For 7 crystals of space group R-3m, the Poisson's ratio, volume per atom and elastic constant C33 given below were calculated with PET-OMat-S, using UPET.

| crystal | Poisson's ratio | volume per atom (Å³) | C33 (GPa) |
|---|---|---|---|
| Ge5Te3Se2 | 0.231 | 25.3 | 68.35 |
| K4SnP2 | 0.259 | 38.1 | 19.61 |
| ZrFe6Ge4 | 0.304 | 13.6 | 275.67 |
| Pb5TeSe4 | 0.285 | 31.1 | 59.19 |
| BaSnS2 | 0.275 | 29.5 | 66.77 |
| MgSnN2 | 0.206 | 11.6 | 315.25 |
| ZnSnSe2 | 0.368 | 23.5 | 85.06 |

The Poisson's ratio is highest for ZnSnSe2, at 0.368, and lowest for MgSnN2, at 0.206. No clear relation between the Poisson's ratio and the volume per atom is apparent in the table.